## Minimum direct gaps across crystals of space group R-3m

Let's look at 9 crystals of space group R-3m. We use Quantum ESPRESSO with PBE to calculate their minimum direct gaps, and the table sums them up. Before these calculations, we relax the crystal structures with a different method, PBEsol. We work out the mean atomic mass from the formula, so it isn't a result of the calculations.

| crystal | minimum direct gap (eV) | mean atomic mass (u) |
|---|---|---|
| In2BrCl | 1.0 | 86 |
| K4CdP2 | 1.0 | 47 |
| Cs4TaGaCl12 | 1.3 | 67 |
| Sc3Ga2N5 | 1.6 | 34 |
| Al4C3 | 2.0 | 21 |
| InAlN2 | 2.3 | 42 |
| SiC4 | 2.9 | 15 |
| LaAlH6 | 3.1 | 21 |
| RbYF4 | 7.3 | 42 |

When the minimum direct gap goes up, the mean atomic mass mostly goes down. Compare RbYF4 with Al4C3. With 7.3 eV against 2.0 eV, RbYF4 has the larger minimum direct gap, yet its mean atomic mass of 42 u comes out higher than the 21 u we find for Al4C3.